**Volume per atom and band gap on the k-point mesh of crystals that contain thallium**

Here we compare volume per atom and band gap on the k-point mesh for 11 crystals that contain thallium. The values come from calculations with PBE+U, run in VASP. A gap below 0.1 eV counts as zero.

<table>
<tr><th>crystal</th><th>volume per atom (Å³)</th><th>gap on the k-point mesh (eV)</th></tr>
<tr><td>NaMn6TlO12 (P2)</td><td>14.4</td><td>0.3</td></tr>
<tr><td>AlTl2CoF7 (Imma)</td><td>15.3</td><td>3.2</td></tr>
<tr><td>La4TlNiO8 (Cmmm)</td><td>15.8</td><td>0.0</td></tr>
<tr><td>MnTlPO4 (P2_1/c)</td><td>15.9</td><td>3.2</td></tr>
<tr><td>CaTlFeF6 (P-31c)</td><td>16.1</td><td>2.8</td></tr>
<tr><td>Tl2FeCoF7 (Imma)</td><td>16.2</td><td>2.5</td></tr>
<tr><td>BaVTlO4 (Pnma)</td><td>18.2</td><td>3.6</td></tr>
<tr><td>KCrTl2F6 (Fm-3m)</td><td>18.2</td><td>3.8</td></tr>
<tr><td>Ti2VTl6F18 (P-3m1)</td><td>20.4</td><td>2.0</td></tr>
<tr><td>Gd4HoTl3 (I4/mcm)</td><td>30.0</td><td>0.0</td></tr>
<tr><td>EuMgTl (Pnma)</td><td>30.3</td><td>0.0</td></tr>
</table>

Compare the two ends. EuMgTl shows the largest volume per atom, 30.3 Å³. NaMn6TlO12 shows the smallest volume per atom, 14.4 Å³. Knowing the volume per atom of a crystal here does not help predict its band gap on the k-point mesh. By volume per atom, La4TlNiO8 and MnTlPO4 are almost equal (15.8 Å³ and 15.9 Å³). By band gap on the k-point mesh, they are not: 0.0 eV against 3.2 eV.